## Calculated values of net spin moments per atom, crystals of space group Imma that contain oxygen

This table collects calculated net spin moments per atom for 9 crystals of space group Imma that contain oxygen. The calculations used r2SCAN and were carried out in VASP. The calculations use geometries relaxed earlier with PBE+U. The mean atomic mass is computed from the formula and is not an output of the calculations.

| crystal | net moment per atom (μB) | mean atomic mass (u) |
|---|---|---|
| VZnCrO4 | 0.00 | 33 |
| Y2CrSbO7 | 0.27 | 42 |
| VMnO4 | 0.00 | 28 |
| LiMnNiO4 | 0.57 | 26 |
| MnCoNiO4 | 0.29 | 34 |
| Y2NiBiO7 | 0.09 | 51 |
| Cr2Te2O7 | 0.73 | 43 |
| MgCoPtO4 | 0.00 | 49 |
| AlCo2O4 | 0.00 | 30 |

The data give no clear connection between net spin moment per atom and mean atomic mass.